The following table gathers 9 crystals that contain arsenic, together with their mean nearest-neighbour distance and formation energy as calculated at the PBE level in Quantum ESPRESSO 7.5. The mean atomic mass is included for comparison. It follows from the formula rather than from any calculation.

```
crystal            mean nearest-neighbour distance (Å)  mean atomic mass (u)  formation energy (eV/atom)
Ga3InSb3As (R3m)                                 2.624                 95.52                      -0.165
GaAuAsP (R3m)                                    2.425                 93.15                      -0.068
AlIn2SbAs2 (Imm2)                                2.634                 88.04                      -0.226
In5AsP4 (Imm2)                                   2.587                 77.29                      -0.239
BaNi2AsP (Cmmm)                                  2.493                 72.12                      -0.724
LiAsSe2 (Cc)                                     2.498                 59.95                      -0.560
Al3Ga2As5 (R3m)                                  2.483                 59.50                      -0.431
BiAsO4 (I4_1/a)                                  1.859                 57.98                      -1.231
Ag3AsO4 (P-43n)                                  1.981                 57.82                      -0.588
```

The mean nearest-neighbour distance ranges from 1.859 Å for BiAsO4 up to 2.634 Å for AlIn2SbAs2. As a rule, though not without exceptions, the crystals whose mean atomic mass is higher are also those whose mean nearest-neighbour distance is larger. Not every pair follows the trend. Compare GaAuAsP and LiAsSe2: the mean atomic mass is 93.15 u for GaAuAsP and 59.95 u for LiAsSe2, while the mean nearest-neighbour distance is 2.425 Å and 2.498 Å, so here the mean nearest-neighbour distance is smaller for the crystal whose mean atomic mass is higher.